### Calculated Debye temperature and elastic constant C12 for crystals with the rock-salt structure

GPAW 26.7.0 was used with PBEsol for all entries. The table holds Debye temperature and elastic constant C12. It covers 8 crystals with the rock-salt structure.

| crystal | elastic Debye temperature (K) | C12 (GPa) |
|---|---|---|
| RbH | 202.7 | 4.6 |
| KCl | 237.8 | 6.2 |
| SrS | 336.3 | 18.8 |
| CdTe | 194.6 | 34.1 |
| InC | 404.8 | 92.5 |
| CdO | 345.6 | 113.6 |
| GeC | 634.8 | 121.2 |
| AlN | 1206.0 | 167.8 |

A higher elastic constant C12 mostly goes with a higher Debye temperature. The link is not strict. Not every pair fits. CdTe has the higher elastic constant C12, 34.1 GPa compared with 6.2 GPa for KCl. Its Debye temperature, 194.6 K, is lower than the 237.8 K of KCl. Among these crystals, AlN has the highest Debye temperature. CdTe has the lowest one.